Using the unnamed code at the HSE06+D3(BJ) level, we calculated the band gaps of 8 crystals of space group C2/m. The table summarizes the results. Before the calculations, each crystal structure was relaxed with r2SCAN+D3(BJ). The column of mean atomic mass is derived from the formula alone.

| crystal | mean atomic mass (u) | band gap (eV) |
|---|---|---|
| H4C9SN2 | 11 | 1.55 |
| TeH4C9N2 | 17 | 0.00 |
| Sn2O3 | 57 | 2.04 |
| Nb2PdSe2S4 | 64 | 0.00 |
| ZrHfV2Se8 | 84 | 0.00 |
| Al2GaTe3 | 84 | 1.99 |
| Zr2TiTe6 | 111 | 0.00 |
| HfTeSe | 128 | 0.35 |

Crystals that contain selenium, 3 in number, average 0.12 eV in band gap, while the rest average 1.12 eV. Across these crystals, the mean atomic mass does not follow the band gap in any evident way. Calculations of this kind do not establish whether all of these crystals can be synthesised, and some exist only on paper.